Below we give the maximum gap near the Fermi level and change in volume per atom for 6 point defects in crystals that contain bromine, as calculated with LDA in VASP 6.6.1.

| crystal | crystal structure | defect | max. gap near the Fermi level (eV) | change in volume (%) |
|---|---|---|---|---|
| Na4Br2O | I4/mmm | P-doped, cell of 35 atoms | 1.3 | 8.1 |
| RbKIBr | R3m | Se-doped, cell of 28 atoms | 3.1 | 0.1 |
| K2BrCl | R-3m | 14.3% Se | 3.4 | 1.3 |
| Cs4BrCl3 | Pmmm | Se-doped, cell of 32 atoms | 3.5 | 0.0 |
| Li5Br2Cl3 | R-3m | I-doped, cell of 40 atoms | 4.5 | 1.9 |
| RbBr | P4/mmm | 6.25% Se, +1% biaxial strain in the (001) plane | 3.1 | −0.9 |

The entries do not reveal a consistent dependence of the maximum gap near the Fermi level on the change in volume per atom. The largest maximum gap near the Fermi level belongs to I-doped Li5Br2Cl3 (4.5 eV) and the smallest maximum gap near the Fermi level to P-doped Na4Br2O (1.3 eV). Averaged over the 3 crystals that contain chlorine, the maximum gap near the Fermi level is 3.8 eV. The other crystals give a mean of 2.5 eV.